Table of maximum shift of a host atom and defect formation energy for point defects in crystals that contain germanium

For 10 point defects in crystals that contain germanium, I ran LDA calculations in SIESTA and collected the maximum shift of a host atom and defect formation energy in the table below.

| crystal | crystal structure | defect | max. shift of a host atom (Å) | defect formation energy (eV) |
|---|---|---|---|---|
| Zn3GeO4 | R3m | Zn vacancy (3-fold site), cell of 31 atoms | 1.79 | 1.7 |
| Zn4SiGeO8 | I-4 | O vacancy (next to 1 Si), cell of 27 atoms | 0.39 | 5.5 |
| GaTlGe2Te2 | R3m | Ge-on-Tl antisite, cell of 24 atoms | 0.19 | 0.1 |
| SiGe5N8 | R-3m | N vacancy (next to 4 Ge), cell of 27 atoms | 0.16 | 3.4 |
| Ge2SeS | – | Ge vacancy (5-fold site), sheet, cell of 35 atoms | 0.16 | 1.1 |
| Ge2SnS3 | P3m1 | Ge vacancy (site 1 of 2), cell of 23 atoms | 0.14 | 0.7 |
| SiGeO4 | Cmmm | Si-on-Ge antisite, −2.25% biaxial strain in the (001) plane, cell of 24 atoms | 0.09 | -3.7 |
| Ge2Sb2Te5 | P-3m1 | Sb-on-Te antisite (next to 6 Ge), cell of 36 atoms | 0.08 | 0.6 |
| Mg8SiGe3 | Pm-3m | Ge interstitial, cell of 25 atoms | 0.07 | 1.5 |
| Mg2Ge | antifluorite | Mg-on-Ge antisite, cell of 24 atoms | 0.06 | 3.3 |

The defect formation energy ranges from -3.7 eV for the Si-on-Ge antisite in SiGeO4 up to 5.5 eV for the O vacancy in Zn4SiGeO8. The defect formation energy does not follow the maximum shift of a host atom in any clear way across these crystals. Defects are taken as neutral, and atoms removed or added are exchanged with the pure elements.